Using VASP 6.6.1 with PBEsol, maximum zone-centre phonon frequency without LO shift and minimum optical phonon frequency were computed for 14 crystals of space group I4/mmm, and these values make up the table below.

| crystal | max. phonon at Γ, no LO shift (cm⁻¹) | min. optical phonon at Γ (cm⁻¹) |
|---|---|---|
| ThGeTe | 188.6 | -82.37 |
| Sc2SO2 | 625.6 | -68.17 |
| In2TeO2 | 537.8 | -36.39 |
| Sn3TeSe2 | 109.2 | -27.66 |
| Mg3Sn2O5 | 601.8 | -25.39 |
| InAuSn | 158.3 | 11.05 |
| MgPb2SeS2 | 266.5 | 36.50 |
| SrFe2Bi2 | 216.7 | 61.90 |
| Y2BiO2 | 537.3 | 62.97 |
| AlCd2 | 266.5 | 88.17 |
| NiIr2Si6 | 404.5 | 93.52 |
| K2ZnF4 | 423.1 | 100.39 |
| Al2Co2Cu | 317.5 | 135.95 |
| ThCo2Si2 | 386.7 | 144.08 |

For this set, knowing maximum zone-centre phonon frequency without LO shift tells us little about minimum optical phonon frequency. Look at the sign of each phonon frequency in the table. A negative sign indicates an imaginary frequency, and this means the structure is unstable in the present form.